**Calculated band gaps of crystals of space group Pm that contain nitrogen**

The following values of the band gaps refer to 17 crystals of space group Pm that contain nitrogen and were obtained from r2SCAN calculations performed with the unnamed code. The mean atomic mass is included for reference. It is derived from the composition, not calculated.

```
crystal        band gap (eV)  mean atomic mass (u)
Al5GaIn2As5N3           0.00                    53
Hf3W3Mo2N8              0.00                    87
Ta2NbCN2                0.00                    82
Ta2AlCN2                0.00                    71
Ta2WCN2                 0.00                    98
Zr2NbCN2                0.00                    53
GaIn3N4                 0.34                    59
YSc4InN6                0.94                    39
AlGaIn2N4               1.29                    48
Ga3InN4                 1.36                    48
YGa3N4                  1.67                    44
YScAlGaN4               2.23                    36
YAl2GaN4                2.58                    34
Si2SnN4                 2.60                    33
Ga3AlN4                 2.89                    37
AlGaInB5N8              2.92                    24
Si5SnN8                 3.54                    27
```

Averaged over the 4 crystals that contain carbon, the band gap is 0.00 eV. For the others it is 1.72 eV. The band gap and the mean atomic mass tend to move in opposite directions: where the band gap is larger, the mean atomic mass is mostly lower. An exception is Ga3InN4 compared with YSc4InN6: its band gap is larger, 1.36 eV against 0.94 eV, yet its mean atomic mass, 48 u, is higher than the 39 u of YSc4InN6. Ga3AlN4 is a further exception when compared with YAl2GaN4. Its band gap is larger (2.89 eV, compared with 2.58 eV for YAl2GaN4), whereas its mean atomic mass is higher (37 u, compared with 34 u).